## Table of mean nearest-neighbour distance and surface energy for films with (0001) faces

Calculations with EAM, performed in LAMMPS, provide the mean nearest-neighbour distance and surface energy of the 10 films with (0001) faces tabulated below.

| crystal | crystal structure | film | mean nearest-neighbour distance (Å) | surface energy (J/m²) |
|---|---|---|---|---|
| Fe3Ni2(0001) | R-3m | 12.1 Å | 2.414 | 1.9 |
| Al(0001) | P6_3/mmc | 16.4 Å | 2.846 | 0.9 |
| Au(0001) | P6_3/mmc | 11.9 Å | 2.819 | 0.8 |
| TaMo4(0001) | R-3m | 18.2 Å | 2.708 | 2.6 |
| Zr(0001) | P6/mmm | 8.3 Å | 3.002 | 1.7 |
| WMo2(0001) | CdI2 type | 8.2 Å | 2.668 | 2.9 |
| Mg(0001) | hcp | 15.5 Å | 3.153 | 0.4 |
| TaW3(0001) | R-3m | 3.7 Å | 2.598 | 3.1 |
| Ag(0001) | R-3m | 7.1 Å | 2.867 | 0.6 |
| MgAl2(0001) | CdI2 type | 7.2 Å | 2.918 | 0.6 |

Ordering the crystals by surface energy shows that the mean nearest-neighbour distance mostly runs the other way. Those with a higher surface energy usually have a smaller mean nearest-neighbour distance. Against this tendency, Zr(0001) has a higher surface energy than Au(0001) (1.7 J/m² and 0.8 J/m²) but a larger mean nearest-neighbour distance (3.002 Å and 2.819 Å).